Calculated values of the transverse speed of sound and lattice parameter b are reported here for 6 crystals of space group Pbam that contain oxygen. All calculations were carried out in MACE 0.3.16 at the MACE-MPA-0 level.

\begin{tabular}{lrr}
\hline
crystal & transverse speed of sound (km/s) & b (Å) \\
\hline
Ba2SnO4 & 2.41 & 10.59 \\
Cd2SnO4 & 2.45 & 10.11 \\
Ca2PbO4 & 2.98 & 9.95 \\
Zn2SiO4 & 3.30 & 9.50 \\
Ca2SnO4 & 3.63 & 9.82 \\
Ca2GeO4 & 4.04 & 9.37 \\
\hline
\end{tabular}

Where the lattice parameter b is larger, the transverse speed of sound is mostly lower. One exception is given by Ca2SnO4, whose lattice parameter b (9.82 Å) is larger than that of Zn2SiO4 (9.50 Å) while its transverse speed of sound (3.63 km/s) is higher than that of Zn2SiO4 (3.30 km/s). The 3 crystals that contain calcium have a mean transverse speed of sound of 3.55 km/s. For the others, the mean is 2.72 km/s. A steady fall of the transverse speed of sound is found down the group in the series Ca2GeO4 4.04 km/s, Ca2SnO4 3.63 km/s, Ca2PbO4 2.98 km/s.